## Crystals of three elements: band gaps

For 14 crystals of three elements, the table gives the band gaps as calculated with HLE17 using VASP 6.6.1. Before these calculations, the structures had been relaxed with r2SCAN. Mean atomic masses come from the chemical formulas, not from the calculations.

```
crystal         structure  mean atomic mass (u)  band gap (eV)
Ag3PSe4            Pmn2_1                    84            1.1
Zn2CuPd            P4/mmm                    75            0.0
TaNb5N6             P-6m2                    61            0.0
AgGaS2              I-42d                    60            2.1
SrWO4              I4_1/a                    56            4.5
BaSrO4               Cmmm                    48            3.9
BaTiO3               Amm2                    47            2.4
BaTiF6               R-3m                    37            4.5
SrSiO3   cubic perovskite                    33            3.2
B2AsN                  Cm                    28            0.0
TiV3O8               C222                    27            0.0
TiVO4               I-4m2                    27            0.0
B2PN               Pmc2_1                    17            2.0
MgCN2            P6_3/mmc                    16            4.2
```

Across these crystals, the band gap gives no clear guide to the mean atomic mass.